This table contains 13 crystals of four elements. Their net spin moments per atom were computed with PBE in VASP 6.6.1. The mean atomic mass listed in the table is obtained from the formula alone.

```
crystal,mean atomic mass (u),net moment per atom (μB)
FeNiCuPd (Pmm2),71.13,1.017
Mn3Ni3SbP2 (P-6),58.29,0.809
MnCuPdGe (I4_1/amd),74.38,0.712
Ti2NbMn3P6 (P-31m),44.94,0.609
FeRh4Ge2Sn (Pbam),91.43,0.333
Zr5HfTi4Mn6 (Amm2),72.23,0.260
Sr2RuSnO6 (P4/mcc),49.10,0.203
Hf2TiNbO8 (P-1),52.15,0.081
TiNbPb2O6 (P4/mmm),65.12,0.010
ZrHf4CoBi9 (P4/n),183.00,0.000
Hf9Cr3WP (P6_3/mmc),141.23,0.000
V2MnSnC (P4/mmm),57.51,0.000
Ti3Al2FeB (Fd-3m),37.75,0.000
```

A mean net spin moment per atom of 0.085 μB is found for the 4 crystals that contain hafnium. The others average 0.410 μB. The mean atomic mass shows no clear dependence on the net spin moment per atom among these crystals.